## Band gap and volume per atom for a set of crystals of space group C2/c

We calculate the band gap and volume per atom of 12 crystals of space group C2/c. We use vdW-DF-cx and run the calculations in SIESTA. The table below shows the results. The formula fixes the mean atomic mass. The calculations do not produce it.

```
crystal,band gap (eV),mean atomic mass (u),volume per atom (Å³)
CF4,10.7,18,12.70
Li2ZrO3,3.8,26,10.18
Ta2O5,3.1,63,11.88
ZrMo2O8,2.8,37,13.01
Li2TiO3,2.5,18,8.70
SnF4,2.1,39,11.54
NaSi,1.1,26,23.65
Mn2CrO4,0.3,32,10.61
MnIrBr6,0.0,91,26.28
HfTaMoC3,0.0,82,11.17
ZrTa2C3,0.0,82,11.56
TiIrBr6,0.0,90,26.29
```

The table shows a trend. The band gap is usually smaller in crystals whose mean atomic mass is higher. An exception is Ta2O5 against NaSi. Its mean atomic mass is higher (63 u against 26 u), yet its band gap is larger (3.1 eV against 1.1 eV).